### Calculated gap between filled and empty levels and maximum atomic spin moment of arsenic-doped crystals

Given below are gap between filled and empty levels and maximum atomic spin moment of 8 arsenic-doped crystals, as calculated with PBE using VASP.

| crystal | crystal structure | defect | gap between filled and empty levels (eV) | max. spin moment of an atom (μB) |
|---|---|---|---|---|
| SnSe2 | I-42d | As-doped, cell of 30 atoms | 0.55 | 0.354 |
| Ba2SnS4 | P2_1/c | As-doped, cell of 28 atoms | 0.57 | 0.321 |
| Cs2Na2TeS | P4mm | As-doped, cell of 24 atoms | 0.18 | 0.317 |
| ZnCdO2 | R3m | As-doped, cell of 28 atoms | 0.00 | 0.291 |
| Na2Te | Pnma | As-doped, cell of 24 atoms | 0.00 | 0.289 |
| MgZn4Se4S | R3m | As-doped, cell of 30 atoms | 0.00 | 0.262 |
| Al4Te2SeS | Pm | As-doped, cell of 32 atoms | 0.05 | 0.254 |
| RbLuSe2 | R-3m | As-doped, cell of 28 atoms | 0.00 | 0.253 |

Where the gap between filled and empty levels is larger, the maximum atomic spin moment is usually larger as well. Compare As-doped Al4Te2SeS (gap between filled and empty levels 0.05 eV, maximum atomic spin moment 0.254 μB) with As-doped ZnCdO2 (gap between filled and empty levels 0.00 eV, maximum atomic spin moment 0.291 μB). As-doped Al4Te2SeS has the larger gap between filled and empty levels, yet the smaller maximum atomic spin moment.